# Calculated values of distance to the site's neighbours and change in volume per atom for point defects in crystals that contain tin

The table lists the distance to the site's neighbours and change in volume per atom of 12 point defects in crystals that contain tin, calculated with rSCAN in GPAW 26.7.0.

| crystal | crystal structure | defect | mean distance to neighbours (Å) | change in volume (%) |
|---|---|---|---|---|
| TiSn3S8 | R-3m | 12.5% I | 3.03 | 7.638 |
| SnC | zinc blende | 25% B | 2.22 | 3.857 |
| SnSe | rock salt | 25% Bi | 3.03 | 2.039 |
| Mg6ZnSnO8 | C2/m | 16.7% Al | 1.92 | 1.619 |
| Si2GeSnC2 | I-4m2 | Bi-doped, cell of 30 atoms | 2.28 | 1.442 |
| CuAu2Sn3 | P-3m1 | 16.7% Sb | 2.82 | 0.784 |
| SiSn | P-3m1 | 25% P | 2.60 | 0.732 |
| GeSn | zinc blende | 25% In | 2.63 | −0.026 |
| SnPbTe2 | Pmma | 25% In | 3.24 | −1.746 |
| IrSn2 | fluorite | 12.5% Ge | 2.65 | −2.390 |
| Si3Ge3Sn2 | Cm | 25% Ga | 2.45 | −2.755 |
| Sn | diamond | 12.5% Al | 2.70 | −4.089 |

No clear relation between the distance to the site's neighbours and the change in volume per atom appeared in this table. Across the table, the change in volume per atom ranged from −4.089 % for Sn with 12.5% Al to 7.638 % for TiSn3S8 with 12.5% I.